We ran GFN1-xTB calculations in tblite on 7 crystals that contain indium and collected their volume per atom and density in the table below. The mean atomic mass is not a calculated result. It follows directly from the formula.

```json
[
  {"crystal": "AlGa2In2As5 (I-4m2)", "volume per atom (Å³)": 24.43, "density (g/cm³)": 5.2, "mean atomic mass (u)": 77.1},
  {"crystal": "AlInAs2 (P3m1)", "volume per atom (Å³)": 24.23, "density (g/cm³)": 5.0, "mean atomic mass (u)": 72.9},
  {"crystal": "In4BAsP4 (Imm2)", "volume per atom (Å³)": 23.60, "density (g/cm³)": 4.7, "mean atomic mass (u)": 66.9},
  {"crystal": "AlInAsP (Pmm2)", "volume per atom (Å³)": 24.32, "density (g/cm³)": 4.2, "mean atomic mass (u)": 61.9},
  {"crystal": "Ga4InP5 (Imm2)", "volume per atom (Å³)": 22.96, "density (g/cm³)": 4.0, "mean atomic mass (u)": 54.9},
  {"crystal": "AlGa2InP4 (P-42m)", "volume per atom (Å³)": 22.86, "density (g/cm³)": 3.7, "mean atomic mass (u)": 50.6},
  {"crystal": "Al2GaInP4 (P1)", "volume per atom (Å³)": 22.72, "density (g/cm³)": 3.3, "mean atomic mass (u)": 45.3}
]
```

Where the density is higher, the volume per atom is usually larger too. Take AlInAs2 (density 5.0 g/cm³, volume per atom 24.23 Å³) and AlInAsP (density 4.2 g/cm³, volume per atom 24.32 Å³). The first has the higher density, but its volume per atom is smaller, which goes against the trend. For reference, the density follows from two numbers: the mean atomic mass and the volume per atom. Divide the first, in u, by the second, in Å³, and multiply by 1.6605 to get g/cm³. For the 4 entries that contain arsenic, the mean volume per atom comes to 24.14 Å³. For all other entries it is 22.85 Å³.